**Computed density of states near the Fermi level and mean nearest-neighbour distance for a set of films that contain tungsten**

The table lists the density of states near the Fermi level and mean nearest-neighbour distance of 10 films that contain tungsten. All values were calculated with r2SCAN in VASP.

```
crystal,crystal structure,film,DOS within 0.2 eV of the Fermi level (states/eV per atom),mean nearest-neighbour distance (Å)
NiW(110),P4/mmm,3.7 Å,1.238,2.4454
ZrWSi2(010),Pmc2_1,5.0 Å,0.272,2.4974
WMo2(110),I4/mmm,4.4 Å,0.875,2.5627
WAs(110),I4_1md,5.9 Å,0.531,2.5212
TaWMo(100),Fmm2,6.4 Å,1.260,2.5930
TaW(010),Cmme,11.5 Å,0.782,2.7403
TaWSi(010),Ima2,9.0 Å,0.811,2.5425
NbWSi2Ge2(100),C2/m,4.1 Å,0.723,2.5274
W3Mo4(110),C2/m,4.3 Å,1.035,2.4792
Cs2WCl6(110),Fm-3m,10.7 Å,1.574,2.6445
```

At 1.574 states/eV per atom, the density of states near the Fermi level of Cs2WCl6(110) is the highest in the set. At 0.272 states/eV per atom, that of ZrWSi2(010) is the lowest. Within this table, the mean nearest-neighbour distance and the density of states near the Fermi level show no evident correlation.